Here I report calculated effective electron mass and mean nearest-neighbour distance for 6 crystals with the rock-salt structure. All values come from optB88-vdW calculations carried out in SIESTA.

| crystal | electron mass (mₑ) | mean nearest-neighbour distance (Å) |
|---|---|---|
| BaS | 0.411 | 3.212 |
| BaTe | 0.317 | 3.515 |
| KF | 0.547 | 2.649 |
| KCl | 0.449 | 3.124 |
| KBr | 0.383 | 3.274 |
| KI | 0.322 | 3.489 |

Sorting the crystals by mean nearest-neighbour distance gives exactly the reverse of their order by effective electron mass. In terms of mean nearest-neighbour distance, BaTe (3.515 Å) and KF (2.649 Å) mark the two ends of the set.